Calculations with PBEsol in VASP provided the formation energy and Young's modulus of the 12 crystals of space group Pm-3m listed here.

| crystal | formation energy (eV/atom) | Young's modulus (GPa) |
|---|---|---|
| Ca3VSe4 | −1.53 | 91.97 |
| BaPb3Se4 | −0.89 | 63.71 |
| Cs3RbBr4 | −1.88 | 15.36 |
| La3LuS4 | −2.10 | 112.96 |
| Ca3SnO | −1.71 | 117.49 |
| Sc3PbS4 | −1.42 | 121.49 |
| Lu3GaN4 | −1.50 | 333.70 |
| GeSn3Te4 | −0.22 | 83.44 |
| Sc3GaN | −1.26 | 222.77 |
| Y4SbP3 | −1.47 | 132.80 |
| HfV3C4 | −0.51 | 495.38 |
| SrPb3Se4 | −0.92 | 69.33 |

The highest formation energy belongs to GeSn3Te4 (−0.22 eV/atom). The lowest belongs to La3LuS4 (−2.10 eV/atom). Within this set, knowing the formation energy of a crystal says little about its Young's modulus.